Using GPAW with WC, we calculated the minimum direct gap and density of 17 crystals that contain arsenic, and the results are collected in the table. Values of mean atomic mass follow from the formula alone. Some of these crystals exist only on paper. Calculations of this kind cannot show whether all of them can be made.

```
crystal       structure  minimum direct gap (eV)  mean atomic mass (u)  density (g/cm³)
HgAs2O6           P-31m                     1.46                    50            7.072
PbAs2O6           P-31m                     2.52                    50            6.527
SrCd2As2          P-3m1                     0.16                    92            6.132
B3SbAs2            Imm2                     1.33                    51            5.638
Ga4InAs5            I-4                     0.15                    77            5.329
BAs            wurtzite                     2.15                    43            5.233
AlIn3As4          P-43m                     0.18                    84            5.229
AlIn2As3           P3m1                     0.15                    80            5.067
In4AsP3            Amm2                     0.26                    78            5.016
AlInSbAs           Pmm2                     0.21                    85            4.962
Ga3As2P           I-4m2                     0.72                    65            4.866
Ga3As2P            P3m1                     0.66                    65            4.864
Al2InAs3           P3m1                     0.77                    66            4.435
Al3AgAs2Se2       P-4m2                     0.97                    62            4.369
Al2Ga2SbAs2P       Aem2                     0.73                    62            4.351
SrMg2As2          P-3m1                     1.52                    57            3.852
Al2BAsP2          I-4m2                     0.70                    34            3.101
```

Sorting by minimum direct gap shows a tendency: the larger the minimum direct gap, the lower the mean atomic mass, with some departures. Consider SrMg2As2 and Al2BAsP2. Although the minimum direct gap of SrMg2As2 is larger (1.52 eV against 0.70 eV), its mean atomic mass is higher: 57 u against 34 u. Of the entries, 6 contain indium. Their mean minimum direct gap is 0.29 eV, against 1.17 eV for the remainder.